Calculated effective electron masses for crystals of three elements

Calculations with AM05 in Quantum ESPRESSO 7.5 gave the effective electron masses of the 17 crystals of three elements listed here. These calculations started from structures that had already been relaxed with PBEsol. Unlike the other columns, the mean atomic mass was obtained from the formula alone.

| crystal | structure | mean atomic mass (u) | electron mass (mₑ) |
|---|---|---|---|
| Cd3Se2S | I-4m2 | 87.87 | 0.07 |
| MgCd4Te5 | R3m | 111.19 | 0.08 |
| BeCd4Te5 | R3m | 109.67 | 0.09 |
| Zn5Te4Se | R3m | 91.63 | 0.10 |
| Al2GaSb3 | Imm2 | 81.49 | 0.15 |
| CaMgTe2 | P3m1 | 79.90 | 0.22 |
| Mg4TeS3 | P3m1 | 40.12 | 0.25 |
| Mg2GeO4 | spinel | 26.46 | 0.32 |
| K2PdC2 | P-3m1 | 41.73 | 0.37 |
| Si2GeO6 | C222 | 24.98 | 0.54 |
| HfSi2O6 | C222 | 36.74 | 0.58 |
| Si3GeO8 | C2 | 23.74 | 0.61 |
| Zr2HfO6 | C2 | 50.77 | 0.64 |
| LaCuO2 | R-3m | 58.61 | 0.71 |
| ZrHfO4 | P-4m2 | 55.62 | 0.82 |
| LuScO3 | I4/mcm | 53.58 | 1.38 |
| CaCO3 | R-3c | 20.02 | 1.82 |

As a tendency, the effective electron mass was smaller for crystals with a higher mean atomic mass. One exception was LaCuO2: its mean atomic mass was higher than that of Mg2GeO4 (58.61 u against 26.46 u), yet its effective electron mass was larger (0.71 mₑ against 0.32 mₑ). The mean effective electron mass was 0.82 mₑ for the 9 crystals that contain oxygen, and 0.17 mₑ for the rest.